## Elastic constant C12, Poisson's ratio and lattice parameter a for a set of crystals of space group R3m

Using UPET with PET-MAD-S 1.6+D3(BJ), elastic constant C12, Poisson's ratio and lattice parameter a were computed for 12 crystals of space group R3m, and these values make up the table below. The mean atomic mass is not a calculated result: it follows directly from the formula.

```
crystal    C12 (GPa)  Poisson's ratio  a (Å)  mean atomic mass (u)
TiSiC2           100             0.27  3.175                    25
Al2AsP            46             0.26  3.924                    40
ScInN2           106             0.34  3.490                    47
ZnS               59             0.31  3.789                    49
Y2ScInN4          96             0.24  3.353                    49
Ga4TeSe2S         24             0.24  3.790                    75
LuAgPF            90             0.32  4.061                    83
Zn2TeSe           36             0.29  4.139                    84
Mo2TeSe2S         26             0.23  3.323                    85
Bi3SbS6           28             0.27  4.000                    94
SbAsTe2Se         21             0.27  4.070                   106
MgHgTeSe          35             0.35  4.420                   108
```

Of all entries, ScInN2 shows the highest elastic constant C12 (106 GPa), while SbAsTe2Se shows the lowest (21 GPa). As a rule, though not without exceptions, a higher elastic constant C12 goes with a lower mean atomic mass in this table.

Compare MgHgTeSe with Ga4TeSe2S. With 35 GPa against 24 GPa, MgHgTeSe has the higher elastic constant C12, and still its mean atomic mass is higher: 108 u against 75 u. We find a further exception in Y2ScInN4 and Al2AsP. Although Y2ScInN4 has the higher elastic constant C12 of the two, 96 GPa compared with 46 GPa, its mean atomic mass (49 u) is higher than that of Al2AsP (40 u). The 5 crystals that contain selenium have a mean elastic constant C12 of 28 GPa. The others average 75 GPa.